For 8 crystals that contain tantalum, the shear modulus and maximum zone-centre phonon frequency without LO shift were calculated with PET-MAD-S 1.6, using UPET, and the results are collected in the following table.

```
crystal           shear modulus (GPa)  max. phonon at Γ, no LO shift (cm⁻¹)
TaVSe5 (Pm)                        16                                358.27
TiTaRu2 (P4/mmm)                   77                                235.16
Ta4CN2 (I4/mmm)                   108                                593.95
HfTiTaN3 (P3m1)                   120                                558.09
Ti2TaNbN4 (P2/m)                  127                                565.12
Ta4NbC5 (R-3m)                    136                                610.44
Hf2TaC3 (I4/mmm)                  165                                619.74
Ta2Nb3CN4 (Cm)                    208                                666.49
```

Crystals with a higher maximum zone-centre phonon frequency without LO shift are generally found to have a higher shear modulus as well, although the trend is not followed in every case. The trend does not hold for TaVSe5 and TiTaRu2: although TaVSe5 has the higher maximum zone-centre phonon frequency without LO shift of the two (358.27 cm⁻¹ against 235.16 cm⁻¹), its shear modulus of 16 GPa is lower than the 77 GPa of TiTaRu2.

The highest shear modulus in the table is found for Ta2Nb3CN4, at 208 GPa, and the lowest shear modulus for TaVSe5, at 16 GPa. The table may be divided into the 4 crystals that contain carbon and the others. The mean shear modulus is 154 GPa in the first group and 85 GPa in the second.